Crystals that contain phosphorus, computed elastic constant C44, Grüneisen parameter, lattice thermal conductivity at 300 K and linear thermal expansion coefficient at 300 K

The table below lists the elastic constant C44, Grüneisen parameter, lattice thermal conductivity at 300 K and linear thermal expansion coefficient at 300 K of 15 crystals that contain phosphorus, calculated with PET-OMAD-S in UPET.

```
crystal     structure  C44 (GPa)  Grüneisen parameter at 300 K  lattice thermal conductivity at 300 K (W/(m K))  linear thermal expansion at 300 K (×10⁻⁶/K)
AlGa3P4          P3m1         36                           0.7                                               49                                         5.13
Ga3InP4         P-43m         51                           0.6                                               48                                         4.91
AlGa2P3         I-4m2         57                           0.6                                               43                                         4.16
Ga3AsP2          P3m1         38                           0.6                                               33                                         5.02
In2AsP          I-42d         39                           0.5                                               32                                         3.80
AlIn3P4          P3m1         27                           0.6                                               30                                         4.66
AlIn2P3         I-4m2         44                           0.5                                               29                                         3.77
Ga3SbP2          P3m1         33                           0.5                                               17                                         4.24
In4SbP3         P-43m         36                           0.8                                               17                                         6.47
LiZnP    half-Heusler         60                           1.5                                                9                                        16.77
SrZn2P2         P-3m1         39                           1.2                                                8                                        11.66
In4Sb3P         P-43m         26                           0.7                                                8                                         5.82
CaZn2P2         P-3m1         37                           1.2                                                6                                        11.55
K4ZnP2           R-3m          5                           1.2                                                1                                        28.07
K4HgP2           R-3m          5                           1.4                                                1                                        30.77
```

- AlGa2P3 and Ga3SbP2 have nearly the same linear thermal expansion coefficient at 300 K (4.16 ×10⁻⁶/K and 4.24 ×10⁻⁶/K) but clearly different values of the lattice thermal conductivity at 300 K (43 W/(m K) and 17 W/(m K)).
- On the whole, the lattice thermal conductivity at 300 K is lower where the linear thermal expansion coefficient at 300 K is larger, though the tendency is not strict.
- AlGa3P4 and AlIn2P3 run against this tendency. AlGa3P4 has the larger linear thermal expansion coefficient at 300 K of the two (5.13 ×10⁻⁶/K against 3.77 ×10⁻⁶/K), yet its lattice thermal conductivity at 300 K is higher (49 W/(m K) against 29 W/(m K)).